Using PBEsol in GPAW, we computed the surface energy, ionisation energy, minimum direct gap and electron affinity of 7 films with (0001) faces. The table summarizes these results.

```
crystal         crystal structure    film  surface energy (J/m²)  ionisation energy (eV)  minimum direct gap (eV)  electron affinity (eV)
CaMg2Bi2(0001)              P-3m1   7.6 Å                   0.56                    3.93                     0.74                     3.2
RbMo3Te3(0001)             P6_3/m   4.6 Å                   0.85                    4.50                     0.16                     4.3
Ga2Se3(0001)               P6_122  12.8 Å                   0.11                    5.81                     1.05                     4.8
Sn3N4(0001)                P6_3/m   3.4 Å                   0.90                    6.14                     1.37                     4.9
YOF(0001)                    R-3m  18.8 Å                   1.09                    6.44                     4.76                     1.8
Mg2Pt3O8(0001)               R-3m  14.5 Å                   0.70                    6.70                     1.31                     5.4
SiO2(0001)                 P3_221   5.4 Å                   2.34                    8.29                     3.58                     4.8
```

In most cases, the crystals with a higher surface energy also have a larger minimum direct gap. RbMo3Te3(0001) and Ga2Se3(0001) run against this trend. RbMo3Te3(0001) has the higher surface energy (0.85 J/m² against 0.11 J/m²). Yet its minimum direct gap is smaller (0.16 eV against 1.05 eV). The surface energy spans from 0.11 J/m² for Ga2Se3(0001) to 2.34 J/m² for SiO2(0001).